### Crystals of space group Pmm2 that contain oxygen compared by band gap and lattice parameter a

For 14 crystals of space group Pmm2 that contain oxygen, the band gap and lattice parameter a were computed with LDA, using CP2K 2026.2. The results are given in the table.

```
crystal     band gap (eV)  a (Å)
CsGaSeO               0.0   3.38
Cr4S3Br4O             0.0   3.38
CdGeBr2O2             0.0   3.39
Cr2SeI2O              0.0   3.46
ZnCd2SnO4             0.9   3.50
MgCdSnO3              0.5   3.55
Cr4S3I4O              0.0   3.55
In2BrClO2             2.0   3.56
CdGeI2O2              0.0   3.64
VInPb2O6              1.1   3.72
ZnSn3O4               0.4   3.74
ZrTi2Pb3O9            1.9   3.93
TiSnPb2O6             2.1   3.94
ZrTiPb2O6             2.2   3.97
```

The band gap and the lattice parameter a tend to go together in this table: a larger band gap usually comes with a larger lattice parameter a. Compare ZnCd2SnO4 with CdGeI2O2. Although ZnCd2SnO4 has the larger band gap (0.9 eV versus 0.0 eV), its lattice parameter a of 3.50 Å is smaller than the 3.64 Å of CdGeI2O2. Averaged over the 3 crystals that contain titanium, the band gap is 2.1 eV. For the remaining crystals the mean is 0.4 eV.

One should expect band gaps from LDA to be smaller than measured band gaps.